**Calculated mean nearest-neighbour distance and surface energy for films with (100) faces**

Each row holds one of 13 films with (100) faces, with its mean nearest-neighbour distance and surface energy as calculated by LDA in GPAW.

| crystal | crystal structure | film | mean nearest-neighbour distance (Å) | surface energy (J/m²) |
|---|---|---|---|---|
| Al5In2(100) | C2/m | 13.4 Å | 2.79 | 0.94 |
| PtGe(100) | Pnma | 11.4 Å | 2.46 | 1.66 |
| CaZnBeGe2(100) | P4/nmm | 6.1 Å | 2.49 | 1.10 |
| CuAsS(100) | Pnma | 22.3 Å | 2.23 | 0.62 |
| NiGe(100) | Pnma | 7.9 Å | 2.32 | 2.20 |
| GeO2(100) | rutile | 6.6 Å | 1.84 | 1.40 |
| Al3As2P(100) | I-4m2 | 7.9 Å | 2.37 | 0.95 |
| HfGeO4(100) | Cmmm | 9.7 Å | 1.89 | 1.32 |
| HfSi(100) | Pnma | 13.6 Å | 2.53 | 2.81 |
| ZrHfAs4(100) | Pmn2_1 | 7.3 Å | 2.62 | 1.55 |
| PdSe2(100) | Pa-3 | 6.2 Å | 2.45 | 0.42 |
| ZrSiS(100) | P4/nmm | 7.0 Å | 2.49 | 1.85 |
| SrAg2Sn2(100) | I4/mmm | 6.9 Å | 2.82 | 0.94 |

Across these crystals, the mean nearest-neighbour distance and the surface energy do not relate in any obvious pattern. With mean nearest-neighbour distances of 2.46 Å and 2.45 Å, PtGe(100) and PdSe2(100) are almost alike in this respect. Their surface energies, 1.66 J/m² and 0.42 J/m², are not. PdSe2(100) shows the lowest surface energy (0.42 J/m²), while HfSi(100) shows the highest (2.81 J/m²). The mean surface energy is 1.89 J/m² among the 3 crystals that contain hafnium and 1.21 J/m² among the others.